Calculated Poisson's ratio, elastic constant C44 and formation energy of crystals of two elements

Here the calculated Poisson's ratio, elastic constant C44 and formation energy are shown for 10 crystals of two elements. The values come from PET-OMAD-S calculations carried out in UPET.

```
crystal	structure	Poisson's ratio	C44 (GPa)	formation energy (eV/atom)
NbW4	I4/mmm	0.33	104.64	-0.03
ZrN	rock salt	0.26	95.85	-1.97
SiGe	wurtzite	0.25	40.47	0.01
Sc2Se3	R-3c	0.30	39.34	-1.68
Ge2Sn	I4_1/amd	0.28	34.83	0.04
HfP	rock salt	0.31	32.05	-1.32
CaPd	CsCl type	0.36	29.01	-0.62
LaCu5	P6/mmm	0.36	28.99	-0.06
LaMg3	Fm-3m	0.29	28.30	-0.08
NaBi	P4/mmm	0.29	11.39	-0.32
```

Knowing the formation energy of a crystal in this set says little about its Poisson's ratio. The formation energy ranges from −1.97 eV/atom for ZrN to 0.04 eV/atom for Ge2Sn.